I calculated the work function and density of states near the Fermi level of 8 films that contain tin with LDA in VASP and list the results in the table below. The structures used here had been relaxed beforehand with PBE, a different method.

| crystal | crystal structure | film | work function (eV) | DOS within 0.2 eV of the Fermi level (states/eV per atom) |
|---|---|---|---|---|
| Ti3Sn(0001) | – | 7 Å, Sn at the surface | 4.457 | 2.062 |
| Ti9In2Sn(0001) | – | 7 Å, In at the surface | 4.508 | 1.615 |
| NiCuAgSn(110) | F-43m | 4.4 Å | 4.535 | 0.632 |
| ZrSn2(010) | Fddd | 12.1 Å | 4.617 | 0.576 |
| AuSn4(001) | Ccce | 13.3 Å | 4.491 | 0.571 |
| Ge3Sn4(001) | C2/m | 18.5 Å | 4.410 | 0.494 |
| CuAuSn(001) | I4/mmm | 13.0 Å | 4.800 | 0.340 |
| Mg2Sn2As3(11-20) | R3m | 10.1 Å | 4.453 | 0.160 |

At the upper end of the density of states near the Fermi level values lies Ti3Sn(0001) with 2.062 states/eV per atom. At the lower end lies Mg2Sn2As3(11-20) with 0.160 states/eV per atom. In these data, knowing the work function of a crystal says little about its density of states near the Fermi level.